# Density of states near the Fermi level and work function across films with (010) faces, computed values

For 17 films with (010) faces we computed the density of states near the Fermi level and work function with PBE in SIESTA 5.4.2, and the results are collected in the table. The crystal structures were relaxed beforehand with PBEsol, a different method from the one used for these values.

```
crystal          crystal structure                     film  DOS within 0.2 eV of the Fermi level (states/eV per atom)  work function (eV)
Ca2ZnAg(010)                  Amm2                    4.0 Å                                                       0.60                 1.9
TiNi8Si2Ge(010)                  –  10 Å, Ti at the surface                                                       0.66                 2.8
NaLaZn2Ag2(010)                 Cm                    9.3 Å                                                       0.65                 3.0
Ti2VSi3(010)                     –   12 Å, V at the surface                                                       0.80                 3.7
AlCuAg(010)                   Imm2                    6.3 Å                                                       0.31                 3.8
CoNiSi2(010)                Pmc2_1                   11.5 Å                                                       0.49                 3.9
CrW2MoN4(010)                   Cm                    4.2 Å                                                       0.62                 4.0
AuSn2Sb2(010)                 Aea2                   19.7 Å                                                       0.38                 4.1
TiCoSi(010)                   Pnma                    3.7 Å                                                       0.87                 4.1
Ta2GeTe(010)                  Imm2                    5.4 Å                                                       0.71                 4.1
Ta4V(010)                     Fmmm                    9.2 Å                                                       1.32                 4.3
NiPdSiGe(010)               P2_1/m                    6.9 Å                                                       0.41                 4.4
CoNiCu(010)                   Imm2                    8.8 Å                                                       1.16                 4.4
NiPtRu2(010)                    Cm                    6.6 Å                                                       1.67                 4.5
MnFeCo2(010)                  Imm2                    6.0 Å                                                       1.03                 4.5
TiPdSi2(010)                Pmn2_1                   11.4 Å                                                       0.58                 4.5
IrWO4(010)                    Cmmm                   13.4 Å                                                       0.35                 4.7
```

The highest density of states near the Fermi level belongs to NiPtRu2(010) (1.67 states/eV per atom), the lowest density of states near the Fermi level to AlCuAg(010) (0.31 states/eV per atom). We looked for a trend between the work function and the density of states near the Fermi level here and found none worth stating.